## Table of crystals that contain scandium with their density, band gap and volume per atom

Calculations with PBEsol, run in VASP, provide the density, band gap and volume per atom of the 8 crystals that contain scandium in the table below.

```json
[
  {"crystal": "Sc3Si6N11", "structure": "P4bm", "density (g/cm³)": 3.4, "band gap (eV)": 2.393, "volume per atom (Å³)": 11.322},
  {"crystal": "Y2Sc2Ga3N7", "structure": "Imm2", "density (g/cm³)": 6.0, "band gap (eV)": 0.953, "volume per atom (Å³)": 11.446},
  {"crystal": "Sc4AlGaN6", "structure": "P4/nmm", "density (g/cm³)": 4.7, "band gap (eV)": 0.191, "volume per atom (Å³)": 10.548},
  {"crystal": "Sc3AlN4", "structure": "C2/m", "density (g/cm³)": 4.3, "band gap (eV)": 0.187, "volume per atom (Å³)": 10.524},
  {"crystal": "ScTaZnAs", "structure": "Pmmn", "density (g/cm³)": 8.4, "band gap (eV)": 0.000, "volume per atom (Å³)": 18.187},
  {"crystal": "Sc2V2CuPd", "structure": "P4/mmm", "density (g/cm³)": 6.3, "band gap (eV)": 0.000, "volume per atom (Å³)": 15.857},
  {"crystal": "LuScOs4", "structure": "P6_3mc", "density (g/cm³)": 16.3, "band gap (eV)": 0.000, "volume per atom (Å³)": 16.657},
  {"crystal": "ScTiBi2O6", "structure": "Amm2", "density (g/cm³)": 7.5, "band gap (eV)": 0.000, "volume per atom (Å³)": 13.421}
]
```

When we move to crystals whose volume per atom is larger, the density mostly becomes higher too. Sc3Si6N11 runs against this tendency: its volume per atom is larger than that of Sc4AlGaN6 (11.322 Å³ against 10.548 Å³), yet its density is lower (3.4 g/cm³ against 4.7 g/cm³). The density follows from two quantities: the mean atomic mass and the volume per atom. Their ratio, taken in u per Å³ and multiplied by 1.6605, gives g/cm³.

The results do not tell us whether each of these crystals can be made. Some are known only on paper.